## Values of effective hole mass, minimum direct gap and lattice parameter a in crystals of space group Pmn2_1

For 6 crystals of space group Pmn2_1, the effective hole mass, minimum direct gap and lattice parameter a were calculated with rev-vdW-DF2 in Quantum ESPRESSO 7.5 and are given below. The mean atomic mass follows directly from the composition and is not a calculated quantity.

```
crystal,hole mass (mₑ),minimum direct gap (eV),a (Å),mean atomic mass (u)
GeSnS2,0.317,1.15,3.8512,63.9
Ge2PBr,0.428,1.17,3.7678,64.0
GeO,0.512,1.93,2.9997,44.3
Ge2NCl,0.785,1.06,3.3615,48.7
SnO,0.869,2.08,3.3591,67.4
Mo2Se3S,0.953,1.18,3.2679,76.8
```

A larger minimum direct gap mostly goes with a smaller lattice parameter a. Compare GeSnS2 and Ge2NCl: minimum direct gap 1.15 eV and 1.06 eV, lattice parameter a 3.8512 Å and 3.3615 Å. Despite the larger minimum direct gap, GeSnS2 has the larger lattice parameter a. GeSnS2 marks the upper end of the lattice parameter a range with 3.8512 Å, and GeO the lower end with 2.9997 Å.